Calculated change in volume per atom and distance to the site's neighbours for point defects in crystals that contain zinc

We used UPET with PET-OMAD-S to calculate the change in volume per atom and distance to the site's neighbours of 14 point defects in crystals that contain zinc, and the table summarizes what came out.

<table>
<tr><th>crystal</th><th>crystal structure</th><th>defect</th><th>change in volume (%)</th><th>mean distance to neighbours (Å)</th></tr>
<tr><td>ZnHgTeS</td><td>P3m1</td><td>Ag-doped, cell of 32 atoms</td><td>-0.84</td><td>2.503</td></tr>
<tr><td>ZnSnO3</td><td>R-3</td><td>12.5% Ta</td><td>-0.12</td><td>2.008</td></tr>
<tr><td>MgZnSe2</td><td>R-3m</td><td>Li-doped, cell of 28 atoms</td><td>0.02</td><td>2.718</td></tr>
<tr><td>ZnPt6Sn</td><td>P4/mmm</td><td>Ga-doped, cell of 32 atoms</td><td>0.19</td><td>2.763</td></tr>
<tr><td>ZnCu2GeTe4</td><td>I-4</td><td>Au-doped, cell of 40 atoms</td><td>0.20</td><td>2.674</td></tr>
<tr><td>ZnHg2Te3</td><td>Cm</td><td>Bi-doped, cell of 24 atoms</td><td>0.37</td><td>2.731</td></tr>
<tr><td>ZnCdSe2</td><td>P-4m2</td><td>Mg-doped, cell of 32 atoms</td><td>0.97</td><td>2.567</td></tr>
<tr><td>ZnSb</td><td>Pbca</td><td>12.5% Ga</td><td>1.00</td><td>2.752</td></tr>
<tr><td>ZnTe</td><td>P6_422</td><td>8.33% Hg</td><td>1.73</td><td>2.812</td></tr>
<tr><td>Zn2Cd4Se3S3</td><td>P3m1</td><td>I-doped, cell of 36 atoms</td><td>2.63</td><td>2.961</td></tr>
<tr><td>ZnSnP2</td><td>I-42d</td><td>25% Te</td><td>2.91</td><td>2.815</td></tr>
<tr><td>NaZnAs</td><td>P4/nmm</td><td>25% Te, +2.25% biaxial strain in the (001) plane</td><td>4.12</td><td>2.818</td></tr>
<tr><td>Zn3SeS2</td><td>R3m</td><td>25% Cl</td><td>4.99</td><td>2.611</td></tr>
<tr><td>ZnS</td><td>zinc blende</td><td>25% Br</td><td>10.20</td><td>2.885</td></tr>
</table>

As a rule, though not in every case, the crystals with a larger distance to the site's neighbours are also those with a larger change in volume per atom. Ga-doped ZnPt6Sn and Zn3SeS2 with 25% Cl go against this tendency: with a distance to the site's neighbours of 2.763 Å, Ga-doped ZnPt6Sn exceeds Zn3SeS2 with 25% Cl (2.611 Å) in this respect, yet its change in volume per atom, 0.19 %, is smaller than that of Zn3SeS2 with 25% Cl, 4.99 %.